# Calculated mean nearest-neighbour distance and band gap of films with (11-20) faces

Below are 20 films with (11-20) faces with their mean nearest-neighbour distance and band gap. The values come from calculations with PBE, run in GPAW 26.7.0.

```
crystal,crystal structure,film,mean nearest-neighbour distance (Å),band gap (eV)
CsNaF2(11-20),R-3m,7.6 Å,2.393,4.68
ZnTe(11-20),wurtzite,4.4 Å,2.587,2.69
Cd2SeS(11-20),–,"8 Å, Se at the surface",2.554,1.78
CuAgBr2(11-20),R3m,6.3 Å,2.465,1.70
Hg2TeSe(11-20),P3m1,4.6 Å,2.654,1.49
AlCuO2(11-20),P6_3/mmc,4.3 Å,1.823,1.31
GaAs(11-20),wurtzite,10.1 Å,2.474,1.13
In2AsP(11-20),P3m1,10.7 Å,2.581,0.96
Pb2PF(11-20),R-3m,8.3 Å,2.512,0.42
Bi(11-20),R-3m,6.9 Å,2.951,0.18
Ta3Nb2C5(11-20),–,"8 Å, Nb at the surface",2.155,0.00
FePd(11-20),R-3m,8.1 Å,2.570,0.00
CrTe(11-20),NiAs type,8.2 Å,2.760,0.00
IrRu(11-20),WC type,8.2 Å,2.595,0.00
NaSn2As2(11-20),R-3m,4.1 Å,2.662,0.00
Li2AuPt3(11-20),–,"8 Å, Au at the surface",2.572,0.00
PtTeSe(11-20),P3m1,7.8 Å,2.539,0.00
ZrTe(11-20),NiAs type,3.7 Å,2.934,0.00
CrCuS2(11-20),R3m,5.3 Å,2.263,0.00
AlCu(11-20),WC type,9.8 Å,2.517,0.00
```

Bi(11-20) has the largest mean nearest-neighbour distance in the table, 2.951 Å. AlCuO2(11-20) has the smallest mean nearest-neighbour distance, 1.823 Å. In this table, the band gap does not clearly track the mean nearest-neighbour distance.